The table lists the longitudinal speed of sound, lattice parameter a and transverse speed of sound of 9 crystals of space group P4/mmm that contain phosphorus, calculated with PBE in the unnamed code.

```
crystal,longitudinal speed of sound (km/s),a (Å),transverse speed of sound (km/s)
CaMgZr2P4,6.6,5.4137,3.780
CaMgHf2P4,5.5,5.3863,3.211
CaMgNb2P4,6.7,5.2611,3.752
CaMgTi2P4,6.9,5.2551,3.929
YCd4PO4,4.6,4.6576,2.382
ZnSnPF,3.8,4.0558,1.946
CuSnPF,4.6,3.9746,2.513
NiSnPF,4.3,3.9444,2.232
CoSnPF,4.3,3.9341,2.320
```

- Of the crystals listed, CaMgZr2P4 had the largest lattice parameter a (5.4137 Å) and CoSnPF the smallest (3.9341 Å).
- The data showed a general tendency for the lattice parameter a to be larger where the transverse speed of sound was higher.
- Against this tendency, the transverse speed of sound of CaMgTi2P4 (3.929 km/s) exceeded that of CaMgHf2P4 (3.211 km/s), while the lattice parameter a of CaMgTi2P4, at 5.2551 Å, was smaller than that of CaMgHf2P4, at 5.3863 Å.
- A second deviation was observed for CoSnPF, whose transverse speed of sound of 2.320 km/s exceeded the 1.946 km/s of ZnSnPF, and whose lattice parameter a of 3.9341 Å was nonetheless smaller than that of ZnSnPF (4.0558 Å).
- A mean lattice parameter a of 3.9772 Å was found for the 4 crystals that contain tin, and one of 5.1948 Å for the rest.
- The lattice parameter a did not vary monotonically down the group in the series CaMgTi2P4 5.2551 Å, CaMgZr2P4 5.4137 Å, CaMgHf2P4 5.3863 Å.